## Degree of spin polarisation near the Fermi level, net spin moment per atom and density of states near the Fermi level calculated for crystals that contain hafnium

The table gives the degree of spin polarisation near the Fermi level, net spin moment per atom and density of states near the Fermi level calculated for 8 crystals that contain hafnium. The calculations were performed with GPAW 26.7.0 at the LDA level. The structures used here were obtained from a preceding relaxation with PBEsol. Unlike the other columns, the mean atomic mass is determined by the composition alone and was not calculated.

```
crystal             mean atomic mass (u)  degree of spin polarisation (%)  net moment per atom (μB)  DOS within 0.2 eV of the Fermi level (states/eV per atom)
Hf2FePt3 (R-3m)                    166.3                            60.60                     0.297                                                      0.949
HfCr (WC type)                     115.2                             5.19                     0.977                                                      1.109
HfV (WC type)                      114.7                            31.18                     0.473                                                      1.570
HfCoIrSi2 (Cmme)                    97.2                             2.81                     0.026                                                      0.486
HfVSe4 (Cmmm)                       90.9                            81.42                     0.172                                                      0.672
HfCo3 (Cu3Au type)                  88.8                            22.03                     0.258                                                      1.527
Hf3VN4 (Pm-3m)                      80.3                            27.69                     0.159                                                      0.521
SrHfFe4Ge4 (C2/m)                   78.0                             6.29                     0.625                                                      0.711
```

The largest net spin moment per atom in the table is found for HfCr (0.977 μB), and the smallest for HfCoIrSi2 (0.026 μB). A tendency for the net spin moment per atom to be larger in crystals whose density of states near the Fermi level is higher can be seen in the table. Contrary to this tendency, HfCo3 has a higher density of states near the Fermi level than SrHfFe4Ge4 (1.527 states/eV per atom against 0.711 states/eV per atom), while its net spin moment per atom is smaller (0.258 μB against 0.625 μB).